Films that contain iron, calculated maximum atomic spin moment and work function

Maximum atomic spin moment and work function were calculated for 11 films that contain iron with PBEsol in VASP and are collected below.

\begin{tabular}{lrrrr}
\hline
crystal & crystal structure & film & max. spin moment of an atom (μB) & work function (eV) \\
\hline
LaYFe2Si2(100) & – & 8 Å, Y at the surface & 1.4 & 3.3 \\
Sc2InFeNi(100) & – & 7 Å, Fe at the surface & 2.2 & 3.5 \\
Fe2MoB4(001) & Immm & 18.7 Å & 1.6 & 4.7 \\
Fe3Ge(0001) & P6\_3/mmc & 6.2 Å & 2.3 & 4.8 \\
FeSe(10-10) & NiAs type & 6.4 Å & 1.8 & 4.9 \\
Fe3Ni(010) & Cmmm & 7.8 Å & 2.7 & 4.9 \\
Fe3Co2(010) & Fmmm & 4.0 Å & 2.8 & 4.9 \\
Fe2Ni3Ru(110) & – & 10 Å, Ru at the surface & 2.5 & 4.9 \\
FeCo(001) & Imma & 7.9 Å & 2.8 & 5.0 \\
Fe2Si(11-20) & P-3m1 & 7.8 Å & 2.4 & 5.0 \\
Fe3Ni5Ru2(101) & – & 10 Å, Ru at the surface & 2.6 & 5.3 \\
\hline
\end{tabular}

- Where the maximum atomic spin moment is larger, the work function is mostly larger too.
- Exception: Fe3Ni(010) has the larger maximum atomic spin moment (2.7 μB vs 2.4 μB for Fe2Si(11-20)), but its work function is smaller (4.9 eV vs 5.0 eV).
- One more deviation concerns Fe3Co2(010) and Fe3Ni5Ru2(101). Of the two, Fe3Co2(010) has the larger maximum atomic spin moment, 2.8 μB to 2.6 μB. Its work function (4.9 eV) is nevertheless smaller than that of Fe3Ni5Ru2(101) (5.3 eV).